What follows is a table of 18 crystals that contain silicon. The density of states near the Fermi level, formation energy and mean nearest-neighbour distance in it were calculated at the PBE level with VASP 6.6.1.

```
crystal,DOS within 0.2 eV of the Fermi level (states/eV per atom),formation energy (eV/atom),mean nearest-neighbour distance (Å)
Si3Sn4C (P3m1),0.09,0.45,2.414
SiGe2C (R3m),0.11,0.52,2.126
Si2Sn (Imma),0.13,0.13,2.452
SiC (Pmm2),0.15,0.47,1.826
SiGe4Sn3 (P3m1),0.18,0.12,2.583
Si4Ge3Pb3 (Imm2),0.22,0.27,2.542
Zr2SiC (Pmmn),0.28,-0.69,2.379
CaAu2Si2 (I4/mmm),0.29,-0.49,2.621
NiPt4Si5 (P3m1),0.37,-0.49,2.403
VCo2Si6 (P-3m1),0.39,-0.33,2.318
NbSi2C3 (Imm2),0.42,0.08,1.937
Co3PdSi2Ge2 (Pm),0.42,-0.38,2.330
TiW2Si2C5 (R3m),0.42,0.10,1.952
NbSiN2 (I4_1/amd),0.44,-0.25,1.967
TiTaSi2 (P2_1/m),0.53,-0.61,2.498
TiNiSi (P4/nmm),0.54,-0.77,2.436
ZrTi2WSi4 (Pm),0.54,-0.58,2.506
Ti3TaSi2Ge2 (Pmmm),0.62,-0.39,2.616
```

The highest formation energy in the table belongs to SiGe2C (0.52 eV/atom). The lowest belongs to TiNiSi (-0.77 eV/atom). As a rough rule, crystals with a higher formation energy here tend to have a lower density of states near the Fermi level, though not in every case. NbSiN2 and Zr2SiC go against the trend. The formation energy is higher for NbSiN2 (-0.25 eV/atom versus -0.69 eV/atom), but the density of states near the Fermi level of NbSiN2 (0.44 states/eV per atom) is higher than that of Zr2SiC (0.28 states/eV per atom). Averaged over the 3 crystals that contain tin, the formation energy comes to 0.23 eV/atom, compared with -0.24 eV/atom for the remaining ones.

Keep in mind that calculations like these do not tell you whether all of these crystals can be made. Some of them exist only on paper.